Here the elastic constant C33, Young's modulus, transverse speed of sound and minimum optical phonon frequency of 11 crystals that contain lead are shown. Each value was calculated in SevenNet, with SevenNet-0 as the method.

```
crystal	structure	C33 (GPa)	Young's modulus (GPa)	transverse speed of sound (km/s)	min. optical phonon at Γ (cm⁻¹)
Ba2Nb3PbO9	P4/mmm	288	172.35	3.034	-30.3
Ba2Sn3PbO9	P4/mmm	252	199.18	3.241	-84.8
NbAlPb2O6	P4/mmm	247	221.50	3.236	-117.1
TaPb2BiO6	R-3	146	101.34	1.983	-40.4
Li2MgPbP2O8	P-3	129	109.32	3.040	-38.5
Li2Ta2PbO7	I4/mmm	91	169.59	2.960	-51.2
Pb3BPO3	P6_3/mmc	72	55.28	1.609	-35.0
Si5Sn2Pb	P-42m	69	45.97	1.917	55.5
Pb3SeS2	P-3m1	63	56.21	1.694	32.6
Cd3PbTe4	R3m	50	21.05	1.159	16.5
Pb2SbF	P4/mmm	48	33.97	1.232	-25.9
```

In general, the transverse speed of sound tends to be higher where the Young's modulus is higher. This is a tendency, not a strict rule. Not all crystals follow the trend, as Ba2Nb3PbO9 and Li2MgPbP2O8 show. The Young's modulus is higher for Ba2Nb3PbO9 (172.35 GPa versus 109.32 GPa), but the transverse speed of sound of Ba2Nb3PbO9, 3.034 km/s, is lower than that of Li2MgPbP2O8, 3.040 km/s. The table can be split into the 7 crystals that contain oxygen and the rest. The mean Young's modulus is 146.94 GPa for the first group and 39.30 GPa for the second. The lowest Young's modulus in this set, 21.05 GPa, belongs to Cd3PbTe4, and the highest Young's modulus, 221.50 GPa, belongs to NbAlPb2O6. When the phonon frequencies are read from this table, any negative value is to be understood as an imaginary frequency. A structure with an imaginary frequency is not stable in this form.